# Calculated volume per atom and density of crystals of space group P6_222

We calculate the volume per atom and density of 7 crystals of space group P6_222 with PBE in the unnamed code, and the following table reports the results. Unlike the other columns, the mean atomic mass requires no calculation, since the formula determines it.

```
crystal	volume per atom (Å³)	mean atomic mass (u)	density (g/cm³)
CdSe	26.4	95.69	6.0
TaSi2	14.7	79.04	8.9
MoSi2	13.5	50.71	6.2
NbSi2	14.7	49.69	5.6
VSi2	12.8	35.70	4.6
MgGeC2	17.5	30.24	2.9
Al	20.8	26.98	2.2
```

Crystals with a higher mean atomic mass mostly have a higher density as well. Compare CdSe with TaSi2. The mean atomic mass of CdSe is higher (95.69 u against 79.04 u), while its density is lower (6.0 g/cm³ against 8.9 g/cm³).

The lower density of CdSe compared with TaSi2 comes from the space its atoms fill. With a volume per atom of 26.4 Å³ against 14.7 Å³, CdSe falls below TaSi2 in density despite its heavier atoms. Among these crystals, TaSi2 has the highest density, 8.9 g/cm³, and Al the lowest, 2.2 g/cm³.